This table covers 7 crystals of space group R3m that contain molybdenum. It shows formation energy and volume per atom. These were computed with PBEsol, using Quantum ESPRESSO.

| crystal | formation energy (eV/atom) | volume per atom (Å³) |
|---|---|---|
| WMoN | -0.321 | 11.821 |
| Ti3Cu7Mo3 | 0.041 | 13.139 |
| MoSiC2 | 0.281 | 11.455 |
| TaVMoC2 | -0.441 | 11.223 |
| Ti2Mo2C3 | -0.410 | 11.117 |
| TiNi9Mo2 | -0.185 | 11.421 |
| HfMoCN | -0.876 | 10.874 |

As a rule, a higher formation energy comes with a larger volume per atom. The rule is not strict. Compare MoSiC2 with WMoN. MoSiC2 has the higher formation energy: 0.281 eV/atom against -0.321 eV/atom. Its volume per atom is smaller, though: 11.455 Å³ against 11.821 Å³. MoSiC2 has the highest formation energy, at 0.281 eV/atom. HfMoCN has the lowest, at -0.876 eV/atom.